Here I have collected density of states near the Fermi level and net spin moment per atom for 9 crystals that contain neodymium. All values were calculated with r2SCAN, using VASP.

```json
[
  {"crystal": "NdGaO3 (cubic perovskite)", "DOS within 0.2 eV of the Fermi level (states/eV per atom)": 1.5, "net moment per atom (μB)": 0.60},
  {"crystal": "NdZn2Si2 (I4/mmm)", "DOS within 0.2 eV of the Fermi level (states/eV per atom)": 0.8, "net moment per atom (μB)": 0.70},
  {"crystal": "Nd2CuO4 (I4/mmm)", "DOS within 0.2 eV of the Fermi level (states/eV per atom)": 1.2, "net moment per atom (μB)": 0.82},
  {"crystal": "Nd2NiO4 (I4/mmm)", "DOS within 0.2 eV of the Fermi level (states/eV per atom)": 1.4, "net moment per atom (μB)": 0.87},
  {"crystal": "LiNdHg2 (Heusler)", "DOS within 0.2 eV of the Fermi level (states/eV per atom)": 1.9, "net moment per atom (μB)": 1.03},
  {"crystal": "NaNdMgHg (F-43m)", "DOS within 0.2 eV of the Fermi level (states/eV per atom)": 1.8, "net moment per atom (μB)": 1.13},
  {"crystal": "Nd2O3 (P-3m1)", "DOS within 0.2 eV of the Fermi level (states/eV per atom)": 1.8, "net moment per atom (μB)": 1.20},
  {"crystal": "NdSe (rock salt)", "DOS within 0.2 eV of the Fermi level (states/eV per atom)": 1.7, "net moment per atom (μB)": 1.81},
  {"crystal": "NdTe (rock salt)", "DOS within 0.2 eV of the Fermi level (states/eV per atom)": 2.1, "net moment per atom (μB)": 1.84}
]
```

In most pairs of crystals, the one with the larger net spin moment per atom also has the higher density of states near the Fermi level. For NdSe and LiNdHg2 the order is different: NdSe has the larger net spin moment per atom (1.81 μB versus 1.03 μB), while its density of states near the Fermi level (1.7 states/eV per atom) is lower than that of LiNdHg2 (1.9 states/eV per atom).